**Calculated mean nearest-neighbour distance and density of crystals of space group P4/mmm**

The table below gives the mean nearest-neighbour distance and density of 12 crystals of space group P4/mmm, which I calculated with PET-MAD-S 1.6 in UPET 0.3.1. The mean atomic mass is not a calculated result but follows directly from the formula.

```
crystal,mean nearest-neighbour distance (Å),density (g/cm³),mean atomic mass (u)
NaSnHBr2,2.675,3.7,60.5
Pt5SnPb,2.814,17.0,185.9
BaCaF4,2.463,4.3,42.2
RbCu4Te3,2.737,6.3,90.3
TaMoC2,2.205,11.6,75.2
SnPbTe2,3.235,7.1,145.3
HfNbC2,2.274,10.4,73.9
LuScAs2,2.785,7.1,92.4
InAg2Sn,3.086,8.9,112.3
Na4Cd2CS2,2.606,3.5,43.7
Cd2SbI,3.065,6.8,118.4
LiAgCl2,2.712,3.8,46.4
```

Crystals with a higher density mostly have a higher mean atomic mass as well. TaMoC2 and Cd2SbI go against this: TaMoC2 has the higher density of the two (11.6 g/cm³ against 6.8 g/cm³), yet its mean atomic mass is lower (75.2 u against 118.4 u). Although Cd2SbI has heavier atoms than TaMoC2, its density is lower. This follows from the volume per atom, which is 29.06 Å³ for Cd2SbI and 10.74 Å³ for TaMoC2. The larger volume outweighs the larger mass. I see the same kind of exception when comparing HfNbC2 with SnPbTe2. The density of HfNbC2 is higher, 10.4 g/cm³ against 7.1 g/cm³, yet the mean atomic mass of HfNbC2 is lower, 73.9 u against 145.3 u for SnPbTe2. SnPbTe2 is less dense than HfNbC2 even though its atoms are heavier. The reason is that they take up more room, with a volume per atom of 33.88 Å³ against 11.75 Å³, and density is the mean atomic mass divided by the volume per atom. The density ranges from 3.5 g/cm³ for Na4Cd2CS2 to 17.0 g/cm³ for Pt5SnPb.